## A comparison of formation energy and band gap in crystals that contain selenium

In the following table, 10 crystals that contain selenium are compared by their formation energy and band gap. These values come from calculations with PBEsol in GPAW. The mean atomic mass does not come from the calculations, since it is fixed by the chemical formula.

```
crystal,structure,mean atomic mass (u),formation energy (eV/atom),band gap (eV)
AgAsSe2,R-3m,85.18,-0.0872,0.0
Ni3Cu3Se5S,P3m1,66.14,-0.1559,0.0
La8Se7SO4,P1,88.01,-2.5992,2.0
AlInSe3,R-3,75.74,-0.6423,0.2
InTlTeSe,Ima2,131.44,-0.3923,0.3
Pb8Te4SeS3,R-3m,146.45,-0.4419,0.4
ZnSe,zinc blende,72.18,-0.6693,1.2
RhSe2,Pa-3,86.95,-0.4493,0.0
CsLuSeS,P2/m,104.73,-1.7571,1.6
CsNaSeO4,P-3m1,42.70,-1.3479,3.5
```

Crystals with a larger band gap mostly have a lower formation energy, although this is a tendency and not a strict rule. InTlTeSe and RhSe2 go against this tendency. InTlTeSe has the larger band gap of the two (0.3 eV against 0.0 eV), but its formation energy (-0.3923 eV/atom) is higher than that of RhSe2 (-0.4493 eV/atom). A further exception is Pb8Te4SeS3. Its band gap is larger than that of AlInSe3 (0.4 eV compared with 0.2 eV), yet its formation energy (-0.4419 eV/atom) is higher than that of AlInSe3 (-0.6423 eV/atom).